## Density, formation energy and volume per atom in crystals of space group P-1 that contain oxygen

Listed here are 6 crystals of space group P-1 that contain oxygen with their density, formation energy and volume per atom, as calculated with HSE06+D3(BJ) in the unnamed plane-wave code.

| crystal | density (g/cm³) | formation energy (eV/atom) | volume per atom (Å³) |
|---|---|---|---|
| PH13C16O2 | 1.458 | -0.13 | 9.55 |
| H3C4S2NO | 1.777 | -0.18 | 12.33 |
| PH2C8OF3 | 1.844 | -0.37 | 12.13 |
| H3Se2C4NO | 2.768 | -0.06 | 13.03 |
| H2C6S2I2O | 3.134 | 0.05 | 16.63 |
| Te2H3C4NO | 3.664 | 0.06 | 13.85 |

Where one crystal has a larger volume per atom than another, its formation energy is usually higher too. Compare H3C4S2NO and PH13C16O2. Although the volume per atom of H3C4S2NO (12.33 Å³) is larger than that of PH13C16O2 (9.55 Å³), the formation energy of H3C4S2NO (-0.18 eV/atom) is lower than that of PH13C16O2 (-0.13 eV/atom). I find the highest formation energy for Te2H3C4NO and the lowest for PH2C8OF3, at 0.06 eV/atom and -0.37 eV/atom respectively. Calculations of this kind do not show whether all of these crystals can be made, and some of them exist only on paper.